Calculated lattice parameter a, bulk modulus and band gap of crystals with the fluorite structure

For this report, the lattice parameter a, bulk modulus and band gap of 7 crystals with the fluorite structure were calculated with PW91 using SIESTA, and the results are collected in the following table.

```
crystal,a (Å),bulk modulus (GPa),band gap (eV)
VH2,4.207,181.0,0.0
NbH2,4.561,176.6,0.0
CoSi2,5.384,169.2,0.0
LaH2,5.657,61.5,0.0
SrCl2,7.044,36.4,5.3
SrBr2,7.451,29.6,4.3
SrI2,8.060,24.2,3.4
```

In this set, the two orders are exact mirror images: the crystal first by lattice parameter a is last by bulk modulus, and so on down the whole table. Taking only the 3 crystals that contain strontium, the mean bulk modulus is 30.1 GPa, while for the remaining crystals it is 147.1 GPa. In the series SrCl2 36.4 GPa, SrBr2 29.6 GPa, SrI2 24.2 GPa, only one element changes as it moves down a group of the periodic table, and the bulk modulus falls at each step. With PW91, calculated band gaps usually come out smaller than measured values.